Here are 7 films with (110) faces that contain arsenic with their band gap and electron affinity. Every value comes from a PBE calculation in CP2K 2026.2. Structure relaxation was done first, with PBEsol, and the values here build on those structures.

```
crystal         crystal structure                     film  band gap (eV)  electron affinity (eV)
Al5As2P3(110)                   –  10 Å, As at the surface           0.84                     4.7
In5As3P2(110)                   –   11 Å, P at the surface           0.68                     4.3
InAs(110)                       –  13 Å, As at the surface           0.58                     4.2
LiAsSe2(110)                 C2/m                   10.8 Å           0.53                     4.5
In3As2P(110)                    –   13 Å, P at the surface           0.59                     4.4
In5Sb2As3(110)                  –  11 Å, Sb at the surface           0.43                     4.0
In3SbAs2(110)                   –  13 Å, Sb at the surface           0.34                     4.1
```

Crystals with a larger band gap tend to have a larger electron affinity as well, though not in every case. The trend fails for In5As3P2(110) and LiAsSe2(110). In5As3P2(110) leads in band gap, 0.68 eV to 0.53 eV, and yet its electron affinity of 4.3 eV is smaller than the 4.5 eV of LiAsSe2(110). For the 3 crystals that contain phosphorus, the mean electron affinity comes to 4.5 eV. The others average 4.2 eV.